## Computed minimum direct gaps for crystals of space group Cm

Calculations with PBE, run in GPAW with local orbitals, provide the minimum direct gaps of the 11 crystals of space group Cm below. A separate method, PBEsol, supplies the relaxed crystal structures used here. Unlike the other columns, the mean atomic mass follows directly from the formula, not from the calculations.

| crystal | minimum direct gap (eV) | mean atomic mass (u) |
|---|---|---|
| Sc2TiSiO7 | 4.090 | 25.26 |
| AlGaO3 | 3.285 | 28.94 |
| AlGa3O6 | 2.680 | 33.21 |
| Mg4TeSe3 | 1.966 | 57.72 |
| Ga3InO6 | 1.781 | 42.00 |
| MgZn5O6 | 1.136 | 37.27 |
| Sc2Ge2Te3Se2 | 0.895 | 86.21 |
| B4Sb3P | 0.667 | 54.94 |
| Cd2TeSe | 0.554 | 107.85 |
| Si11Sn | 0.427 | 35.64 |
| Ge2Bi2Te3Se2 | 0.356 | 122.66 |

In most pairs of crystals, the one with the higher mean atomic mass has the smaller minimum direct gap. Against the trend, the minimum direct gap of Mg4TeSe3 is larger than that of Si11Sn, 1.966 eV against 0.427 eV, although its mean atomic mass is higher, 57.72 u against 35.64 u. The table places Sc2TiSiO7 at the top in minimum direct gap with 4.090 eV and Ge2Bi2Te3Se2 at the bottom with 0.356 eV. The 5 crystals that contain oxygen have a mean minimum direct gap of 2.594 eV, the others a mean of 0.811 eV. Calculations of this kind do not show whether all of these crystals can be made. Some of them exist only on paper.